Using Quantum ESPRESSO 7.5 with PBE, the band gap, Young's modulus and elastic constant C12 were calculated for 11 crystals that contain calcium, and the results are collected in the table below. Unlike the other columns, the mean atomic mass was not calculated in the runs but simply worked out from the formula.

| crystal | mean atomic mass (u) | band gap (eV) | Young's modulus (GPa) | C12 (GPa) |
|---|---|---|---|---|
| CaAs2O6 (P-31m) | 31.77 | 3.2 | 157.93 | 108.8 |
| CaPt2 (cubic Laves) | 143.41 | 0.0 | 156.40 | 104.6 |
| CaSi2 (P4_332) | 32.08 | 0.0 | 54.38 | 57.2 |
| Ca2PbF6 (P-3m1) | 44.59 | 4.8 | 76.69 | 53.1 |
| CaPd (CsCl type) | 73.25 | 0.0 | 55.77 | 46.3 |
| CaSe (rock salt) | 59.52 | 2.1 | 79.22 | 19.6 |
| Ca2Si (antifluorite) | 36.08 | 0.6 | 60.84 | 14.0 |
| Ca3GeP (Pm-3m) | 44.77 | 0.0 | 54.66 | 11.7 |
| Ca3PI3 (Pm-3m) | 75.99 | 1.3 | 49.07 | 11.3 |
| CsCaCl3 (cubic perovskite) | 55.87 | 5.3 | 34.02 | 10.6 |
| CaPdBr6 (R-3) | 78.24 | 0.7 | 23.36 | 9.5 |

Looking at the elastic constant C12, the two ends of the range are CaAs2O6 with 108.8 GPa and CaPdBr6 with 9.5 GPa. As a rough trend, the elastic constant C12 is higher for crystals whose Young's modulus is higher.

CaSe departs from this tendency: its Young's modulus is higher than that of CaSi2 (79.22 GPa against 54.38 GPa), yet its elastic constant C12 is lower (19.6 GPa against 57.2 GPa). Although the Young's modulus of CaSi2 (54.38 GPa) is almost equal to that of Ca3GeP (54.66 GPa), the elastic constant C12 differs clearly: 57.2 GPa against 11.7 GPa.